Defect formation energy, outward shift of the neighbours and maximum shift of a host atom across a set of point defects in crystals that contain magnesium

For 11 point defects in crystals that contain magnesium, the table gives defect formation energy, outward shift of the neighbours and maximum shift of a host atom as calculated with MACE-MPA-0 in MACE.

\begin{tabular}{lrrrrr}
\hline
crystal & crystal structure & defect & defect formation energy (eV) & mean outward shift of neighbours (Å) & max. shift of a host atom (Å) \\
\hline
Mg3ZnO4 & Pmmm & O vacancy (site 2 of 3), cell of 31 atoms & 5.9 & -0.031 & 0.3 \\
K2MgZnF6 & Fm-3m & Mg-on-K antisite, cell of 30 atoms & 1.1 & -0.073 & 0.4 \\
Mg5CdO6 & C2/m & O vacancy (next to 2 Cd and 4 Mg), cell of 23 atoms & 4.9 & -0.026 & 0.3 \\
YbMg2Bi2 & P-3m1 & Bi vacancy, −1.2\% biaxial strain in the (0001) plane, cell of 29 atoms & 2.3 & -0.144 & 0.3 \\
MgZn7O8 & Amm2 & Zn vacancy (site 2 of 4), cell of 31 atoms & 4.6 & 0.155 & 0.2 \\
MgGa2O4 & spinel & Mg vacancy, cell of 27 atoms & 8.5 & 0.090 & 0.1 \\
Mg2SiSnN4 & I-4 & Mg vacancy (site 1 of 2), cell of 31 atoms & 5.2 & 0.119 & 0.1 \\
Mg3Sb2 & P-3m1 & Sb vacancy, cell of 44 atoms & 2.1 & -0.087 & 0.4 \\
MgZn4SeS4 & R3m & S vacancy (site 4 of 4), cell of 29 atoms & 3.8 & -0.245 & 0.6 \\
Mg2TeS & P3m1 & Te vacancy, cell of 35 atoms & 3.1 & -0.204 & 0.9 \\
KMgBi & P4/nmm & Mg vacancy, cell of 23 atoms & 1.7 & 0.006 & 0.1 \\
\hline
\end{tabular}

Of the crystals in the table, the Zn vacancy in MgZn7O8 has the largest outward shift of the neighbours, 0.155 Å, and the S vacancy in MgZn4SeS4 the smallest outward shift of the neighbours, -0.245 Å. As a rule, a larger outward shift of the neighbours goes with a smaller maximum shift of a host atom in this table. Against the trend, the maximum shift of a host atom of the Mg-on-K antisite in K2MgZnF6 (0.4 Å) is larger than that of the Bi vacancy in YbMg2Bi2 (0.3 Å), even though the outward shift of the neighbours of the Mg-on-K antisite in K2MgZnF6 is larger, -0.073 Å against -0.144 Å. For the 4 crystals that contain oxygen, the mean outward shift of the neighbours comes to 0.047 Å. The other crystals give a mean of -0.090 Å. Here every defect is neutral, and atoms are taken from or added to the pure elements.